Calculated density of states near the Fermi level and work function of films with (10-10) faces that contain nitrogen

The data set covers 9 films with (10-10) faces that contain nitrogen. For each of them the density of states near the Fermi level and work function were calculated in CP2K 2026.2 with LDA, and the results are listed in the table. The crystal structures used here had already been relaxed with PBEsol before these calculations were run.

```
crystal	crystal structure	film	DOS within 0.2 eV of the Fermi level (states/eV per atom)	work function (eV)
Ti3CN2(10-10)	P-3m1	10.4 Å	0.385	4.1
ZrN(10-10)	–	8 Å, N at the surface	0.391	4.4
Zr3C2N(10-10)	P6_322	9.7 Å	0.433	3.5
Zr3PN2(10-10)	–	8 Å, P at the surface	0.456	5.2
Zr3AsN2(10-10)	–	8 Å, As at the surface	0.474	5.1
TiMoN2(10-10)	P-3m1	7.4 Å	0.571	4.7
Zr2AlN(10-10)	P6_3/mmc	14.0 Å	0.611	4.0
Ti2CN(10-10)	R-3m	5.2 Å	0.644	4.1
Ti4Al2CN(10-10)	P-3m1	7.8 Å	0.734	3.9
```

No clear trend connects the density of states near the Fermi level with the work function here.